The table that follows gives calculated values of longitudinal speed of sound, lattice parameter a and Poisson's ratio for 8 crystals of space group Fm-3m that contain oxygen. All calculations were run in GPAW 26.7.0 with PBE.

| crystal | longitudinal speed of sound (km/s) | a (Å) | Poisson's ratio |
|---|---|---|---|
| CaV2O6 | 9.3 | 7.49 | 0.26 |
| CaNb2O6 | 8.6 | 7.90 | 0.28 |
| CaTa2O6 | 7.2 | 7.93 | 0.27 |
| K2NbSbO6 | 7.9 | 8.02 | 0.21 |
| Sr2ZrTiO6 | 7.5 | 8.10 | 0.25 |
| SrCaSn2O6 | 6.8 | 8.16 | 0.25 |
| BaCaSn2O6 | 6.6 | 8.23 | 0.24 |
| Ca6SiCO2 | 7.1 | 9.28 | 0.18 |

At the upper end of the lattice parameter a values stands Ca6SiCO2 with 9.28 Å. The lower end is held by CaV2O6, with 7.49 Å. Where the lattice parameter a is larger, the longitudinal speed of sound is usually lower. A comparison of K2NbSbO6 with CaTa2O6 runs the other way. With 8.02 Å against 7.93 Å, the lattice parameter a of K2NbSbO6 is larger, while its longitudinal speed of sound, 7.9 km/s against 7.2 km/s, is higher. A clear trend appears in CaV2O6 7.49 Å, CaNb2O6 7.90 Å, CaTa2O6 7.93 Å: with each step down the group, the lattice parameter a increases.